**Calculated surface energy, work function and density of states near the Fermi level for films with (100) faces**

For 9 films with (100) faces, I give the surface energy, work function and density of states near the Fermi level below. These are calculated values, obtained with PBE as implemented in VASP.

```
crystal        crystal structure    film  surface energy (J/m²)  work function (eV)  DOS within 0.2 eV of the Fermi level (states/eV per atom)
AuPd(100)                 P4/nmm   5.7 Å                  1.159                5.19                                                      1.190
WAs2(100)                   C2/m   8.0 Å                  1.131                4.61                                                      0.689
NiRuSiSn(100)             Pmn2_1   5.5 Å                  1.621                4.41                                                      0.598
GaNi2Bi(100)              Pmn2_1   8.1 Å                  0.938                4.34                                                      0.680
VWSi4(100)                  C2/m   7.9 Å                  2.260                4.29                                                      0.769
Al3Ga(100)                P2_1/m  13.3 Å                  0.629                4.16                                                      0.417
Fe2Ru(100)                  Fmmm   7.2 Å                  2.515                4.04                                                      1.362
Ta2WMo2(100)                C2/m  13.1 Å                  2.926                3.99                                                      0.753
TiMo(100)                   Cmmm  14.3 Å                  2.430                3.66                                                      1.327
```

Crystals with a higher density of states near the Fermi level mostly have a higher surface energy as well, though not in every case. Compare AuPd(100) with Ta2WMo2(100): AuPd(100) has the higher density of states near the Fermi level (1.190 states/eV per atom versus 0.753 states/eV per atom), but a surface energy (1.159 J/m²) that is lower than that of Ta2WMo2(100) (2.926 J/m²).